Calculations with LAK in VASP gave the Fermi velocity and density of states near the Fermi level of 16 crystals that contain niobium, which are listed here. All structures were relaxed with PBE before these calculations. No calculation is involved in the mean atomic mass, which is determined by the formula.

| crystal | structure | mean Fermi velocity (×10⁵ m/s) | DOS within 0.2 eV of the Fermi level (states/eV per atom) | mean atomic mass (u) |
|---|---|---|---|---|
| TiNbSiC | R3m | 4.464 | 0.564 | 45 |
| NbMoN2 | R-3m | 5.344 | 0.668 | 54 |
| NbN | rock salt | 8.449 | 0.474 | 53 |
| TaNbRu2 | Pmmm | 4.408 | 0.984 | 119 |
| TiNbCN | R3m | 6.410 | 0.339 | 42 |
| NbVC2 | R-3m | 5.006 | 0.413 | 42 |
| HfNbN2 | P4/mmm | 7.999 | 0.446 | 75 |
| NbBiTe2 | P-3m1 | 3.593 | 0.891 | 139 |
| NbMoN2 | P-6m2 | 4.614 | 0.467 | 54 |
| NbW2Mo | Pmmm | 7.919 | 0.377 | 139 |
| ZrNbN2 | R-3m | 8.324 | 0.355 | 53 |
| NbW2 | Fmmm | 7.869 | 0.426 | 154 |
| LuTiNbAl | Pmm2 | 2.721 | 0.881 | 86 |
| HfNbSiC | R3m | 3.646 | 0.669 | 78 |
| ZrNbCN | R3m | 6.724 | 0.322 | 53 |
| TaNbC2 | R-3m | 7.782 | 0.321 | 74 |

The highest Fermi velocity in the table belongs to NbN, at 8.449 ×10⁵ m/s. The lowest Fermi velocity belongs to LuTiNbAl, at 2.721 ×10⁵ m/s. Where the density of states near the Fermi level is higher, the Fermi velocity is usually lower. The tendency does not hold for NbN and TiNbCN. The density of states near the Fermi level of NbN is higher, 0.474 states/eV per atom against 0.339 states/eV per atom, but its Fermi velocity, 8.449 ×10⁵ m/s, is higher than that of TiNbCN, 6.410 ×10⁵ m/s. Likewise, HfNbN2 has a higher density of states near the Fermi level than ZrNbCN (0.446 states/eV per atom and 0.322 states/eV per atom, respectively), while the Fermi velocity of HfNbN2 (7.999 ×10⁵ m/s) is higher than that of ZrNbCN (6.724 ×10⁵ m/s). For the 3 crystals that contain titanium, the mean Fermi velocity is 4.532 ×10⁵ m/s. For the remaining crystals it is 6.283 ×10⁵ m/s. The density of states near the Fermi level of NbN (0.474 states/eV per atom) is close to that of NbMoN2 (P-6m2) (0.467 states/eV per atom), whereas the Fermi velocity differs markedly, at 8.449 ×10⁵ m/s and 4.614 ×10⁵ m/s.